The following table gives calculated values of density and lattice parameter a for 6 crystals of space group Fm-3m that contain magnesium. The calculations were carried out in GPAW 26.7.0 at the rSCAN level. The mean atomic mass in the table is not a result of the calculations but follows directly from the chemical formula.

```
crystal,density (g/cm³),a (Å),mean atomic mass (u)
LaMg3,3.330,7.5034,53.0
CaMg3,1.799,7.4720,28.2
SrMg3,2.340,7.6952,40.1
Ba2MgTeO6,6.462,8.1289,52.3
YMg3,2.751,7.3102,40.5
Ba2MgWO6,7.180,8.1201,57.9
```

The lattice parameter a spans a range from 7.3102 Å for YMg3 up to 8.1289 Å for Ba2MgTeO6. As a rule, though not without exceptions, the crystals with a larger lattice parameter a are also those with a higher density. Not all crystals follow the trend, as CaMg3 and YMg3 show. The lattice parameter a is larger for CaMg3 (7.4720 Å versus 7.3102 Å), but the density of CaMg3, 1.799 g/cm³, is lower than that of YMg3, 2.751 g/cm³.